For 14 crystals that contain sulfur we calculated the volume per atom and density of states near the Fermi level with r2SCAN+rVV10 in VASP. The values are set out in the following table.

| crystal | structure | volume per atom (Å³) | DOS within 0.2 eV of the Fermi level (states/eV per atom) |
|---|---|---|---|
| ReTeS | P6_3mc | 20.86 | 0.773 |
| TaReSe2S2 | P3m1 | 20.03 | 0.665 |
| NiS | NiAs type | 13.03 | 0.635 |
| ThS | rock salt | 23.27 | 0.615 |
| ScS | NiAs type | 17.94 | 0.530 |
| NbNiS4 | P-6m2 | 18.30 | 0.501 |
| MoS2 | CdI2 type | 17.89 | 0.401 |
| TaMoSeS3 | P3m1 | 19.47 | 0.390 |
| TaMoS4 | P-6m2 | 18.85 | 0.373 |
| TaInS2 | P-6m2 | 20.61 | 0.313 |
| Ti2CS2 | I4/mmm | 17.71 | 0.244 |
| CoAsS3 | C2/m | 18.28 | 0.093 |
| TiS2 | rutile | 19.45 | 0.081 |
| Hf2CS2 | I4/mmm | 20.33 | 0.075 |

ReTeS shows the highest density of states near the Fermi level in the table, at 0.773 states/eV per atom, whilst Hf2CS2 shows the lowest, at 0.075 states/eV per atom. In this table there is no clear relationship between volume per atom and density of states near the Fermi level. ScS and Ti2CS2 have nearly the same volume per atom (17.94 Å³ and 17.71 Å³) but clearly different densities of states near the Fermi level (0.530 states/eV per atom and 0.244 states/eV per atom).